# Computed minimum direct gaps of selected crystals that contain aluminium

We calculated the minimum direct gaps of 9 crystals that contain aluminium with LDA, using Quantum ESPRESSO 7.5. The results are collected in the table. The calculations used structures that had first been relaxed with PBEsol. The mean atomic mass in the table is not a result of the calculations. It follows directly from the formula.

```json
[
  {"crystal": "AlIn5N6", "structure": "Cm", "minimum direct gap (eV)": 0.15, "mean atomic mass (u)": 57},
  {"crystal": "AlGa3AsP3", "structure": "P3m1", "minimum direct gap (eV)": 0.93, "mean atomic mass (u)": 50},
  {"crystal": "HfAl2SnO6", "structure": "R3", "minimum direct gap (eV)": 3.01, "mean atomic mass (u)": 45},
  {"crystal": "K4TaAlCl12", "structure": "R-3m", "minimum direct gap (eV)": 1.27, "mean atomic mass (u)": 44},
  {"crystal": "AlInO3", "structure": "R32", "minimum direct gap (eV)": 2.79, "mean atomic mass (u)": 38},
  {"crystal": "GaAlN2", "structure": "Pmn2_1", "minimum direct gap (eV)": 2.95, "mean atomic mass (u)": 31},
  {"crystal": "Al4N3F3", "structure": "C2", "minimum direct gap (eV)": 3.14, "mean atomic mass (u)": 21},
  {"crystal": "LiAlO2", "structure": "R-3m", "minimum direct gap (eV)": 6.54, "mean atomic mass (u)": 16},
  {"crystal": "AlBN2", "structure": "R3m", "minimum direct gap (eV)": 3.87, "mean atomic mass (u)": 16}
]
```

- As a rule, the minimum direct gap is smaller where the mean atomic mass is higher, though the rule is not strict.
- One exception is HfAl2SnO6. Its mean atomic mass is higher than that of AlInO3 (45 u against 38 u), and still its minimum direct gap, at 3.01 eV, is larger than that of AlInO3, at 2.79 eV.
- The 3 crystals that contain oxygen have a mean minimum direct gap of 4.11 eV. For the others, the mean is 2.05 eV.
- Of the crystals in the table, LiAlO2 has the largest minimum direct gap (6.54 eV) and AlIn5N6 the smallest (0.15 eV).